## Exercise: comparing density of states near the Fermi level and lattice parameter c across crystals of space group P6/mmm

Here are 7 crystals of space group P6/mmm together with their density of states near the Fermi level and lattice parameter c. These values are calculated, not measured: the method is r2SCAN+D3(BJ), and the program is the unnamed code.

| crystal | DOS within 0.2 eV of the Fermi level (states/eV per atom) | c (Å) |
|---|---|---|
| NbAl2 | 0.58 | 2.8028 |
| NbP2 | 0.64 | 2.9564 |
| NbC2 | 0.43 | 3.0779 |
| NbB2 | 0.32 | 3.3055 |
| ScP2 | 0.43 | 3.4768 |
| ScB2 | 0.28 | 3.5056 |
| ScC2 | 0.32 | 3.7575 |

The density of states near the Fermi level ranges from 0.28 states/eV per atom for ScB2 up to 0.64 states/eV per atom for NbP2. Here the two properties run against each other: where the lattice parameter c is larger, the density of states near the Fermi level is usually lower. Compare NbP2 and NbAl2. NbP2 has the larger lattice parameter c, 2.9564 Å against 2.8028 Å. But its density of states near the Fermi level, 0.64 states/eV per atom, is higher than the 0.58 states/eV per atom of NbAl2. Look at ScP2 next to ScB2: a lattice parameter c of 3.4768 Å against 3.5056 Å is hardly a difference, but a density of states near the Fermi level of 0.43 states/eV per atom against 0.28 states/eV per atom clearly is.